Below are volume per atom and density for 12 crystals of space group Cm. These are calculated values, obtained with PBE in VASP. Unlike the other columns, the mean atomic mass follows directly from the formula.

| crystal | volume per atom (Å³) | mean atomic mass (u) | density (g/cm³) |
|---|---|---|---|
| Sr3HfBi | 38.83 | 130.1 | 5.56 |
| Cu3AgPd4Pt2Ir2 | 14.62 | 124.9 | 14.19 |
| Zn5Ag2SiTe8 | 30.38 | 99.5 | 5.44 |
| ScInTeSe | 28.39 | 91.6 | 5.36 |
| NaPr | 35.73 | 82.0 | 3.81 |
| BeTe | 22.77 | 68.3 | 4.98 |
| Sr4O3 | 26.81 | 56.9 | 3.53 |
| Al3TlP4 | 22.49 | 51.2 | 3.78 |
| Al2BAs3 | 20.39 | 48.3 | 3.93 |
| Mg5As | 21.76 | 32.7 | 2.50 |
| KF | 19.91 | 29.0 | 2.42 |
| ScAlN2 | 12.08 | 25.0 | 3.44 |

Sr3HfBi and ScAlN2 mark the two ends of the volume per atom range. The value is 38.83 Å³ for Sr3HfBi and 12.08 Å³ for ScAlN2. In most cases, the crystal with the higher mean atomic mass also has the larger volume per atom. The tendency does not hold for Cu3AgPd4Pt2Ir2 and Sr4O3. Here Cu3AgPd4Pt2Ir2 has the higher mean atomic mass, 124.9 u against 56.9 u, but a smaller volume per atom, 14.62 Å³ against 26.81 Å³. Mean volume per atom: 18.32 Å³ for the 3 crystals that contain aluminium, 26.58 Å³ for the rest.